This table holds the band gaps for 6 crystals of space group R-3m that contain bromine. None of it is measured: the numbers were computed with PBEsol, using the unnamed plane-wave code. No calculation is needed for the mean atomic mass: it follows from the chemical formula.

```
crystal  mean atomic mass (u)  band gap (eV)
Cs2BrF                  91.18           4.38
Cs2IBr                 118.16           3.92
ZnBr2                   75.06           3.22
CdBr2                   90.74           2.86
NiBr2                   72.83           0.47
Br                      79.90           0.00
```

The largest band gap belongs to Cs2BrF, with 4.38 eV, and the smallest band gap to Br, with 0.00 eV. On the whole, the band gap goes up as the mean atomic mass goes up. Expect some exceptions. For Cs2IBr and Cs2BrF the rule breaks down. The mean atomic mass is 118.16 u for Cs2IBr and 91.18 u for Cs2BrF, while the band gap is 3.92 eV for Cs2IBr and 4.38 eV for Cs2BrF, so the band gap of Cs2IBr is smaller.